### Calculated defect formation energy and maximum shift of a host atom for oxygen interstitials in crystals that contain nitrogen

This brief covers 18 oxygen interstitials in crystals that contain nitrogen. For each, it gives defect formation energy and maximum shift of a host atom. The values come from MACE-MPA-0 calculations run in MACE.

```
crystal	crystal structure	defect	defect formation energy (eV)	max. shift of a host atom (Å)
Ti5Ge3N	P6_3/mcm	O interstitial, cell of 37 atoms	-1.6	2.14
Sc3AlN4	P4/mmm	O interstitial, cell of 33 atoms	-0.6	0.75
GaN	rock salt	O interstitial, cell of 33 atoms	1.0	0.72
MgGeN2	P3m1	O interstitial, +1.6% biaxial strain in the (0001) plane, cell of 37 atoms	0.0	0.62
Ga3AlN4	Pm	O interstitial, cell of 33 atoms	0.9	0.60
SiGe5N8	I-4	O interstitial, cell of 29 atoms	1.2	0.58
Si5GeN8	I-4	O interstitial, cell of 29 atoms	2.0	0.56
ZnSiN2	R3m	O interstitial, cell of 29 atoms	-0.8	0.50
Hf3N4	I-43d	O interstitial, cell of 29 atoms	1.9	0.50
Si5SnN8	R-3m	O interstitial, cell of 29 atoms	1.1	0.48
HfTi3N4	C2/m	O interstitial, cell of 33 atoms	0.7	0.38
Hf5C4N	R-3m	O interstitial, cell of 31 atoms	0.4	0.33
ZrHf5N6	P2/m	O interstitial, cell of 25 atoms	-0.7	0.25
HfNbN2	P-6m2	O interstitial, cell of 37 atoms	0.0	0.24
NbN	WC type	O interstitial, cell of 37 atoms	1.5	0.15
TaN	WC type	O interstitial, cell of 37 atoms	0.5	0.14
Zr4Ru2N	Fd-3m	O interstitial, cell of 29 atoms	-4.4	0.07
Ti2N	I4_1/amd	O interstitial, cell of 31 atoms	-4.7	0.04
```

The O interstitial in Si5GeN8 has the highest defect formation energy in the table: 2.0 eV. The O interstitial in Ti2N has the lowest: -4.7 eV. No clear trend links the maximum shift of a host atom to the defect formation energy here. The 3 crystals that contain titanium have a mean defect formation energy of -1.9 eV. The others average 0.3 eV.

The defects carry no charge. The energies assume atoms are exchanged with the pure elements.